For 7 point defects in crystals that contain tungsten we calculated the change in volume per atom and distance to the site's neighbours with PBE in GPAW 26.7.0, and the table collects the results.

```
crystal    crystal structure                                         defect  change in volume (%)  mean distance to neighbours (Å)
Ti2AlW2C3               P3m1                                         25% Ge                -0.366                           2.9136
WB2                 P6_3/mmc                                       8.33% Ta                 0.494                           2.3699
W5Si8Ge2                C2/m                                         10% Ta                 0.724                           2.6617
TaWN2                   Pmm2  25% Hf, +1% biaxial strain in the (010) plane                 1.124                           2.2600
TiAl6W                  C2/m                     Sn-doped, cell of 24 atoms                 2.129                           2.8826
W3MoSi7Ge               Amm2                     Hf-doped, cell of 24 atoms                 2.132                           2.6902
WSi2                  P6_222                                       5.56% Sb                 3.021                           2.7407
```

In this table there is no clear connection between the distance to the site's neighbours and the change in volume per atom.